## Results for crystals of three elements: Debye temperature, formation energy and longitudinal speed of sound

The following table summarises Debye temperature, formation energy and longitudinal speed of sound for 11 crystals of three elements. The values were computed in UPET 0.3.1 at the PET-OMat-S level.

```json
[
  {"crystal": "Ta6NbC7", "structure": "Immm", "elastic Debye temperature (K)": 537.68, "formation energy (eV/atom)": -0.63, "longitudinal speed of sound (km/s)": 6.42},
  {"crystal": "HfTa5C6", "structure": "P-3m1", "elastic Debye temperature (K)": 531.86, "formation energy (eV/atom)": -0.72, "longitudinal speed of sound (km/s)": 6.23},
  {"crystal": "VCo4Mo", "structure": "C2/m", "elastic Debye temperature (K)": 462.31, "formation energy (eV/atom)": -0.01, "longitudinal speed of sound (km/s)": 5.99},
  {"crystal": "Mg3Zn3N4", "structure": "P2/m", "elastic Debye temperature (K)": 447.78, "formation energy (eV/atom)": -0.34, "longitudinal speed of sound (km/s)": 6.03},
  {"crystal": "TaCo2Ru", "structure": "P4/mmm", "elastic Debye temperature (K)": 430.01, "formation energy (eV/atom)": -0.21, "longitudinal speed of sound (km/s)": 5.55},
  {"crystal": "FeCoNi", "structure": "Pmm2", "elastic Debye temperature (K)": 409.40, "formation energy (eV/atom)": 0.02, "longitudinal speed of sound (km/s)": 4.95},
  {"crystal": "Ni2SiGe", "structure": "Pmn2_1", "elastic Debye temperature (K)": 405.64, "formation energy (eV/atom)": -0.38, "longitudinal speed of sound (km/s)": 5.65},
  {"crystal": "V2Ni5Pd5", "structure": "Pmmm", "elastic Debye temperature (K)": 403.83, "formation energy (eV/atom)": -0.15, "longitudinal speed of sound (km/s)": 5.41},
  {"crystal": "ThCr2Si2", "structure": "I4/mmm", "elastic Debye temperature (K)": 364.97, "formation energy (eV/atom)": -0.44, "longitudinal speed of sound (km/s)": 5.23},
  {"crystal": "Fe2NiPd5", "structure": "I4/mmm", "elastic Debye temperature (K)": 360.84, "formation energy (eV/atom)": -0.08, "longitudinal speed of sound (km/s)": 4.84},
  {"crystal": "ZrPtGe2", "structure": "Pmc2_1", "elastic Debye temperature (K)": 243.33, "formation energy (eV/atom)": -0.51, "longitudinal speed of sound (km/s)": 4.12}
]
```

A higher longitudinal speed of sound mostly goes with a higher Debye temperature. One departure from this is found for V2Ni5Pd5 compared with FeCoNi. The longitudinal speed of sound is higher for V2Ni5Pd5 (5.41 km/s against 4.95 km/s), but the Debye temperature is lower (403.83 K against 409.40 K). The highest Debye temperature in the table is found for Ta6NbC7 (537.68 K), the lowest for ZrPtGe2 (243.33 K).